# Calculated outward shift of the neighbours, defect formation energy and maximum shift of a host atom of gold vacancies

The 9 gold vacancies in the table below were treated with PBEsol in the unnamed plane-wave code, and their calculated outward shift of the neighbours, defect formation energy and maximum shift of a host atom are listed.

| crystal | crystal structure | defect | mean outward shift of neighbours (Å) | defect formation energy (eV) | max. shift of a host atom (Å) |
|---|---|---|---|---|---|
| CaAu5 | F-43m | Au vacancy (16-fold site), cell of 23 atoms | −0.005 | 0.0 | 0.017 |
| Hf2Au | I4/mmm | Au vacancy, −0.75% biaxial strain in the (001) plane, cell of 26 atoms | −0.014 | 0.9 | 0.046 |
| AgAu3 | R-3m | Au vacancy (site 4 of 4), cell of 31 atoms | −0.032 | 0.5 | 0.068 |
| AuPd2 | Immm | Au vacancy, cell of 26 atoms | −0.048 | 1.7 | 0.077 |
| Ag2Au7 | P-31m | Au vacancy (next to 2 Ag and 10 Au), cell of 26 atoms | −0.051 | 0.7 | 0.069 |
| Cs4Au6S5 | P31m | Au vacancy, cell of 29 atoms | −0.070 | 1.2 | 0.344 |
| Zr2Al3Au | R-3m | Au vacancy, cell of 47 atoms | −0.098 | 3.0 | 0.117 |
| Sr2Au2AsP | P-6m2 | Au vacancy (next to 3 As), cell of 23 atoms | −0.103 | 0.7 | 0.103 |
| BaCaAu2Sb2 | P-3m1 | Au vacancy, cell of 23 atoms | −0.127 | 0.7 | 0.204 |

Of the crystals considered, the Au vacancy in CaAu5 has the largest outward shift of the neighbours, at −0.005 Å, whereas the Au vacancy in BaCaAu2Sb2, at −0.127 Å, has the smallest. In general, the maximum shift of a host atom tends to be smaller where the outward shift of the neighbours is larger. The comparison of the Au vacancy in Cs4Au6S5 with the Au vacancy in Sr2Au2AsP runs counter to this trend. Although the Au vacancy in Cs4Au6S5 has the larger outward shift of the neighbours of the two (−0.070 Å against −0.103 Å), its maximum shift of a host atom is larger (0.344 Å against 0.103 Å).

Only neutral defects are considered, and atoms are taken from or returned to the pure elements.